### Table of elastic constant C44, maximum zone-centre phonon frequency without LO shift and longitudinal speed of sound: crystals that contain aluminium

Below are elastic constant C44, maximum zone-centre phonon frequency without LO shift and longitudinal speed of sound of 17 crystals that contain aluminium, all computed with SevenNet-l3i5 in SevenNet.

```
crystal,structure,C44 (GPa),"max. phonon at Γ, no LO shift (cm⁻¹)",longitudinal speed of sound (km/s)
Al3GaSe6,R-3,14.1,326.36,4.155
La2AlBiO6,R-3,32.7,580.00,4.822
Al3CuPt,P-3m1,26.2,355.03,4.845
ScAlSb2,P4/mmm,5.6,202.09,3.811
Zn2AlInO5,P6_3/mmc,47.4,646.52,6.393
AlCoNiRe,P4mm,107.8,355.75,5.778
Al2Co9Ge,P-3m1,46.7,298.76,5.280
Al4CoIr2,R-3m,35.4,317.38,5.137
Sc2AlGaO6,P-6m2,112.6,686.45,8.376
Sc4AlN5,I4/mmm,151.3,733.51,9.697
Zr3Hf3AlPb,R-3,39.0,215.14,3.620
LaLuAl2O6,Fm-3m,139.2,792.53,6.995
Th2Al,I4/mcm,25.7,233.22,3.237
Al5Ru,I4/mcm,31.8,398.46,6.064
ScAl3O6,R-3,74.3,699.50,9.313
EuAl9PdRh,P-6m2,28.9,452.13,4.943
HfAl4C4,P-3m1,111.9,822.26,7.992
```

The elastic constant C44 is highest for Sc4AlN5, at 151.3 GPa, and lowest for ScAlSb2, at 5.6 GPa. As longitudinal speed of sound rises, elastic constant C44 mostly rises too. Against this tendency, the longitudinal speed of sound of Al3CuPt exceeds that of Zr3Hf3AlPb (4.845 km/s against 3.620 km/s), while its elastic constant C44 is lower: 26.2 GPa against 39.0 GPa.